# Point defects in crystals that contain sulfur compared by maximum gap near the Fermi level and distance to the site's neighbours

For 11 point defects in crystals that contain sulfur we calculated maximum gap near the Fermi level and distance to the site's neighbours with PBE+D3(BJ), using VASP 6.6.1, and collected the results in the table.

```
crystal	crystal structure	defect	max. gap near the Fermi level (eV)	mean distance to neighbours (Å)
WS2	R3m	14.3% V	0.79	2.35
MoSeS	P6_3mc	P-doped, +1.5% biaxial strain in the (0001) plane, cell of 24 atoms	0.29	2.41
SnS2	CdI2 type	16.7% Ga, +1.6% biaxial strain in the (0001) plane	0.67	2.51
Hf3SeS5	P3m1	P-doped, cell of 36 atoms	0.30	2.53
WMoS4	P-6m2	6.25% As, −3% biaxial strain in the (0001) plane	0.76	2.57
WSeS	P-6m2	Sb-doped, cell of 36 atoms	0.58	2.71
ZrSnS4	P-3m1	Cl-doped, cell of 36 atoms	0.62	2.75
Sb4Se3S3	P2_1/m	6.25% Cd	0.91	2.82
WMoSeS3	Cm	16.7% Sb	0.21	2.83
BiSb3Te4S2	R3m	Se-doped, cell of 30 atoms	0.38	2.90
CuBiSCl2	Cmcm	25% Br	0.55	2.91
```

We see no clear relation between the maximum gap near the Fermi level and the distance to the site's neighbours here.